## Crystals of space group C2/m that contain copper and their calculated maximum zone-centre phonon frequency without LO shift and longitudinal speed of sound

MACE-MPA-0 calculations with MACE 0.3.16 were performed for 14 crystals of space group C2/m that contain copper, and the resulting maximum zone-centre phonon frequency without LO shift and longitudinal speed of sound are given in the table.

| crystal | max. phonon at Γ, no LO shift (cm⁻¹) | longitudinal speed of sound (km/s) |
|---|---|---|
| GaInCu2O4 | 610.73 | 5.5 |
| CuAu3Sn4 | 179.06 | 3.0 |
| Cs2CuAuO2 | 573.86 | 2.2 |
| La4AlCuO8 | 640.60 | 5.3 |
| CuSnO3 | 627.83 | 4.8 |
| Hf4CoCu | 151.94 | 3.9 |
| Mg2CuHg3O6 | 604.56 | 4.0 |
| La2YCu3O6 | 633.98 | 5.4 |
| Co4CuRu | 234.73 | 5.9 |
| InCu7O4 | 626.96 | 3.6 |
| CoCu5 | 241.04 | 4.9 |
| Sr4CoCuN4 | 720.37 | 4.6 |
| CoCu2 | 243.69 | 5.2 |
| Co7Cu | 243.51 | 5.9 |

The longitudinal speed of sound and the maximum zone-centre phonon frequency without LO shift of the listed crystals do not appear to be correlated in any clear way.